Formation energy and longitudinal speed of sound of crystals of space group P-43m

The table below lists the formation energy and longitudinal speed of sound of 8 crystals of space group P-43m, all calculated with PET-MAD-S 1.6 in UPET.

| crystal | formation energy (eV/atom) | longitudinal speed of sound (km/s) |
|---|---|---|
| Si7C | 0.166 | 8.816 |
| Mg4SnN4 | -0.453 | 7.817 |
| SiSn3C4 | 0.537 | 6.930 |
| Ti4PdPt3Si4 | -0.942 | 5.738 |
| Ti4PdPt3Ge4 | -0.884 | 4.937 |
| Ti4PdPt3Sn4 | -0.849 | 4.661 |
| Al3GaSb4 | -0.251 | 4.361 |
| Cu4IBr3 | -0.391 | 3.494 |

We looked for a trend between the longitudinal speed of sound and the formation energy here and found none worth stating. In Ti4PdPt3Si4 5.738 km/s, Ti4PdPt3Ge4 4.937 km/s, Ti4PdPt3Sn4 4.661 km/s a single element steps down its group while the rest stays the same. The longitudinal speed of sound falls steadily along this series. Not all of these crystals need be possible to make. Calculations like these cannot settle that, and some of the structures exist only on paper.